### Films that contain niobium: electron affinity, minimum direct gap and surface energy

Using VASP 6.6.1 with r2SCAN, we calculated the electron affinity, minimum direct gap and surface energy of 7 films that contain niobium. Here are the numbers.

```
crystal	crystal structure	film	electron affinity (eV)	minimum direct gap (eV)	surface energy (J/m²)
NbN(110)	I4_1md	13.4 Å	2.48	0.5	2.94
Nb2O5(010)	Pmmn	12.8 Å	4.36	2.6	0.79
Ba2YNbO6(110)	Fm-3m	5.9 Å	2.45	2.8	1.35
LiNbO3(001)	C2/c	9.8 Å	3.30	3.2	2.32
NbVBi2O8(100)	I-4m2	7.4 Å	4.07	3.4	0.37
YNbO4(001)	P2/c	10.5 Å	3.55	4.0	1.07
NbAlO4(001)	C2/m	6.2 Å	2.98	4.1	0.86
```

As a rule of thumb for this table, the larger the electron affinity, the lower the surface energy, although the trend is not strict. The trend does not hold for NbN(110) and Ba2YNbO6(110). The electron affinity is 2.48 eV for NbN(110) and 2.45 eV for Ba2YNbO6(110), while the surface energy is 2.94 J/m² for NbN(110), which is higher than the 1.35 J/m² of Ba2YNbO6(110). Of all the crystals listed, NbN(110) has the highest surface energy at 2.94 J/m², while NbVBi2O8(100) has the lowest at 0.37 J/m².